**Maximum shift of a host atom and defect formation energy of point defects in crystals that contain mercury**

The table below holds calculated values of maximum shift of a host atom and defect formation energy for 15 point defects in crystals that contain mercury. All of them come from PBEsol runs in Quantum ESPRESSO.

| crystal | crystal structure | defect | max. shift of a host atom (Å) | defect formation energy (eV) |
|---|---|---|---|---|
| Cd3Hg3Se4S2 | P3m1 | S vacancy (next to 4 Cd), cell of 35 atoms | 0.8 | 2.784 |
| Cd2HgS3 | P3m1 | S vacancy (site 6 of 6), cell of 35 atoms | 0.7 | 2.717 |
| Al3InHg2Se8 | C2 | Se vacancy (site 1 of 4), cell of 27 atoms | 1.5 | 2.176 |
| HgS | wurtzite | Ar interstitial, cell of 37 atoms | 0.3 | 2.135 |
| Zn2HgTe2Se | I-4m2 | Zn vacancy, cell of 29 atoms | 0.3 | 2.037 |
| Hg6Te5S | P3m1 | S-on-Hg antisite (site 1 of 6), cell of 36 atoms | 0.6 | 1.976 |
| Hg2SeS | P-4m2 | Hg-on-S antisite, cell of 32 atoms | 0.3 | 1.790 |
| Hg6Te3Se2S | P3m1 | Se vacancy (site 1 of 2), cell of 35 atoms | 1.8 | 1.643 |
| Zn4HgSe2S3 | R3m | Hg-on-Zn antisite (site 4 of 4), cell of 30 atoms | 0.2 | 1.324 |
| Sr4CdHgGe2 | R-3m | Sr vacancy (next to 3 Cd, 4 Ge and 1 Hg), cell of 31 atoms | 1.4 | 1.041 |
| LaTlHg2 | Heusler | Tl vacancy, cell of 31 atoms | 0.3 | 0.963 |
| Cd5HgS6 | P3m1 | Hg-on-Cd antisite (site 4 of 5), cell of 36 atoms | 0.0 | 0.924 |
| HgRu2Si | P4/mmm | Ru vacancy, cell of 31 atoms | 0.1 | 0.704 |
| Zr3Hg | Pm-3n | N interstitial, cell of 33 atoms | 0.1 | −1.832 |
| V6HgGe | Pm-3 | Ge-on-Hg antisite, cell of 32 atoms | 0.1 | −2.476 |

A larger maximum shift of a host atom tends to go with a higher defect formation energy. The Sr vacancy in Sr4CdHgGe2 and the Ar interstitial in HgS go against this tendency: the Sr vacancy in Sr4CdHgGe2 has the larger maximum shift of a host atom (1.4 Å against 0.3 Å), yet its defect formation energy is lower (1.041 eV against 2.135 eV).

The defect energies are for neutral defects, with atoms exchanged with the pure elements.